The table below gives the elastic constant C12 and maximum zone-centre phonon frequency without LO shift of 8 crystals of space group R3m, calculated with PET-OMAD-S in UPET.

```
crystal,C12 (GPa),"max. phonon at Γ, no LO shift (cm⁻¹)"
Y2Al2GaN5,94,781.68
HfVCN,157,684.49
Hf3VC2N2,132,663.46
Al4GaAs2P3,50,447.59
Mg3Cd4Se5S2,42,352.36
Mg6HgTe7,34,266.98
Zn4Te3Se,34,217.23
Ga6InSb7,30,214.57
```

If we sort the table by maximum zone-centre phonon frequency without LO shift, Y2Al2GaN5 comes out on top with 781.68 cm⁻¹ and Ga6InSb7 at the bottom with 214.57 cm⁻¹. In most cases, going to a crystal with a higher elastic constant C12 also brings a higher maximum zone-centre phonon frequency without LO shift. The tendency does not hold everywhere. Take HfVCN and Y2Al2GaN5: HfVCN has the higher elastic constant C12, 157 GPa against 94 GPa, but its maximum zone-centre phonon frequency without LO shift of 684.49 cm⁻¹ is lower than the 781.68 cm⁻¹ of Y2Al2GaN5. Among the crystals that contain nitrogen, of which there are 3, the maximum zone-centre phonon frequency without LO shift averages 709.88 cm⁻¹. The rest of the table averages 299.75 cm⁻¹.